The maximum zone-centre phonon frequencies without LO shift of 13 crystals that contain mercury have been calculated with LDA, using VASP. The results are collected in the following table. The mean atomic mass in the table is not a result of the calculations but follows from the formula.

```
crystal               max. phonon at Γ, no LO shift (cm⁻¹)  mean atomic mass (u)
Hg3Sb (Cu3Au type)                                   96.98                   181
HgPbSe2 (P3m1)                                      177.49                   141
ZnCdHgTe3 (Imm2)                                    177.60                   127
LiHgN (half-Heusler)                                290.64                    74
Cd3HgTe2Se2 (Pmm2)                                  186.47                   119
Zr3Ti3Hg2 (R32)                                     292.62                   102
ZnHgSe2 (P-4m2)                                     214.66                   106
CaHg (CsCl type)                                    141.41                   120
HfHg2Se4 (I-4)                                      235.64                   128
ZnHgO2 (R3m)                                        589.30                    74
MgHgS2 (R3m)                                        341.10                    72
Hg2SeS (P3m1)                                       278.15                   128
Hg3SeS2 (P3m1)                                      281.81                   124
```

For ZnHgO2 a maximum zone-centre phonon frequency without LO shift of 589.30 cm⁻¹ was obtained, the highest in the set, and for Hg3Sb one of 96.98 cm⁻¹, the lowest. Where the maximum zone-centre phonon frequency without LO shift is higher, the mean atomic mass is mostly lower. One exception is given by HfHg2Se4, whose maximum zone-centre phonon frequency without LO shift (235.64 cm⁻¹) is higher than that of CaHg (141.41 cm⁻¹) while its mean atomic mass (128 u) is higher than that of CaHg (120 u).